# Crystals of space group P-1: band gap and formation energy

The following table collects the calculated band gap and formation energy of 14 crystals of space group P-1. The calculations were carried out in VASP at the PBE level. Mean atomic masses are included for reference. They are fixed by the formula and are not calculated quantities.

```
crystal        band gap (eV)  formation energy (eV/atom)  mean atomic mass (u)
LaMnCuIr2As12          0.000                     -0.3528                    91
NiPd2PtSi4             0.000                     -0.5512                    72
CoCuAs4                0.000                     -0.0700                    70
AgGeF6                 0.000                     -1.8946                    37
FeHSe2                 0.000                     -0.0409                    54
ZrHfCoP                0.000                     -0.9487                    90
YScIn2N4               0.844                     -0.7246                    52
Sc2Al3GaN6             1.346                     -1.1336                    27
La2MnSiO6              1.535                     -2.8439                    46
In2AsO5                1.565                     -1.3829                    48
Mg10ZnCdO12            3.032                     -2.4379                    26
Rb3AgAu2C6N6           3.233                     -0.1266                    51
RbInBP2HO9             4.035                     -2.1200                    28
Mg2B2O5                5.108                     -2.6501                    17
```

With respect to the formation energy, the extremes are FeHSe2 at -0.0409 eV/atom and La2MnSiO6 at -2.8439 eV/atom. The formation energy and the mean atomic mass tend to rise together across the table. An exception is Rb3AgAu2C6N6 compared with ZrHfCoP. Although Rb3AgAu2C6N6 has the higher formation energy, -0.1266 eV/atom against -0.9487 eV/atom, its mean atomic mass of 51 u is lower than the 90 u of ZrHfCoP. A mean formation energy of -2.2870 eV/atom is found for the 5 crystals that contain oxygen, and one of -0.6492 eV/atom for the rest.